This table holds formation energy and mean nearest-neighbour distance of 13 crystals that contain hydrogen. None of it is measured. I calculated everything with PET-OMat-S in UPET. Unlike the other columns, the mean atomic mass needs no calculation. The formula gives it.

```
crystal,structure,formation energy (eV/atom),mean nearest-neighbour distance (Å),mean atomic mass (u)
Lu2H2C,I-4m2,-0.241,2.146,73
SrGaGeH,P3m1,-0.480,2.139,58
BiH3,ReO3 type,0.481,2.109,53
Na5Sb5P6H2,Cm,-0.075,2.473,51
ZrHfH4,C2/m,-0.551,2.051,46
Ba2NaLiPd2H6,P-3m1,-0.445,2.049,44
RuH3,R-3c,0.348,1.748,26
Li2AsH2Cl,Pmm2,-0.670,1.957,21
K2FeCuH6,P4/mmm,0.017,1.880,20
Mg2NiH4,Cmmm,-0.168,1.735,16
Al2H2C,I-4m2,0.115,1.809,14
Na3As2PH18,P-3m1,0.191,1.696,11
NaBH4,P4_2/nmc,-0.350,1.431,6
```

The mean atomic mass and the mean nearest-neighbour distance tend to rise together in this table. A crystal with a higher mean atomic mass will most often have a larger mean nearest-neighbour distance. A few may break the pattern. The trend does not hold for every pair. Compare SrGaGeH with Na5Sb5P6H2. The mean atomic mass of SrGaGeH is 58 u, that of Na5Sb5P6H2 is 51 u. But the mean nearest-neighbour distance of SrGaGeH is smaller, at 2.139 Å against 2.473 Å. Look also at RuH3 and K2FeCuH6. Here RuH3 has the higher mean atomic mass of the two, with 26 u against 20 u. Still, its mean nearest-neighbour distance of 1.748 Å is smaller than the 1.880 Å found for K2FeCuH6. Start with the extremes. Na5Sb5P6H2 has the largest mean nearest-neighbour distance in the table, at 2.473 Å. NaBH4 has the smallest, at 1.431 Å.